Listed below are 10 point defects in crystals that contain nitrogen with their maximum shift of a host atom and defect formation energy. All values were calculated with MACE-MPA-0 in MACE.

\begin{tabular}{lrrrr}
\hline
crystal & crystal structure & defect & max. shift of a host atom (Å) & defect formation energy (eV) \\
\hline
Si3N4 & P31c & O interstitial, cell of 29 atoms & 0.39 & 1.75 \\
Ba3N & P6\_3/mcm & N vacancy, cell of 23 atoms & 0.23 & 0.46 \\
Ti2W3CN4 & P3m1 & Ti vacancy (site 1 of 2), cell of 39 atoms & 0.20 & 2.42 \\
Sc3AlN & Pm-3m & Al-on-N antisite, cell of 40 atoms & 0.18 & 9.33 \\
Al4GaN5 & C2/m & Al vacancy (site 2 of 2), cell of 29 atoms & 0.16 & 5.61 \\
Hf2CrCN2 & P3m1 & Hf vacancy (next to 3 C and 3 N), cell of 23 atoms & 0.15 & 3.78 \\
Hf2CN & R-3m & Hf vacancy, cell of 27 atoms & 0.13 & 4.90 \\
TaNb3N4 & C2 & Ta vacancy, cell of 31 atoms & 0.13 & 2.25 \\
Ti5Ge3N & P6\_3/mcm & N vacancy, cell of 35 atoms & 0.12 & 2.60 \\
TaWMoN3 & P3m1 & N vacancy (next to 3 Ta and 3 W), cell of 23 atoms & 0.10 & 2.16 \\
\hline
\end{tabular}

In this table, the defect formation energy does not follow the maximum shift of a host atom in any clear way. The largest maximum shift of a host atom in the table is found for the O interstitial in Si3N4 (0.39 Å), and the smallest for the N vacancy in TaWMoN3 (0.10 Å). The energies listed are for neutral defects, where atoms are exchanged with the pure elements.